## Maximum atomic spin moment and gap between filled and empty levels calculated for point defects in crystals that contain antimony

The table lists the maximum atomic spin moment and gap between filled and empty levels of 6 point defects in crystals that contain antimony, as calculated with PBE+D3(BJ) in CP2K. Structural relaxation was carried out in advance with PBE.

\begin{tabular}{lrrrr}
\hline
crystal & crystal structure & defect & max. spin moment of an atom (μB) & gap between filled and empty levels (eV) \\
\hline
B3SbP2 & P3m1 & P vacancy (site 1 of 2), cell of 23 atoms & 0.838 & 0.44 \\
CsSbS2 & P2\_1/c & 6.25\% Cl & 0.782 & 0.64 \\
Li3SbTe4 & P-43m & Te-on-Sb antisite, cell of 32 atoms & 0.245 & 0.12 \\
Al4InSb5 & R3m & Al vacancy (site 1 of 4), cell of 29 atoms & 0.241 & 0.00 \\
AlInSbAs & R3m & Al-on-Sb antisite, cell of 28 atoms & 0.000 & 0.00 \\
GaAlSb2 & R3m & Ga-on-Sb antisite (next to 3 Al and 1 Ga), cell of 28 atoms & 0.000 & 0.00 \\
\hline
\end{tabular}

Averaged over the 3 crystals that contain aluminium, the gap between filled and empty levels is 0.00 eV. For the other crystals the average is 0.40 eV. Crystals with a larger maximum atomic spin moment tend to have a larger gap between filled and empty levels as well. An exception is formed by the P vacancy in B3SbP2 and CsSbS2 with 6.25% Cl: the maximum atomic spin moment of the P vacancy in B3SbP2 (0.838 μB) is larger than that of CsSbS2 with 6.25% Cl (0.782 μB), yet its gap between filled and empty levels (0.44 eV) is smaller than that of CsSbS2 with 6.25% Cl (0.64 eV).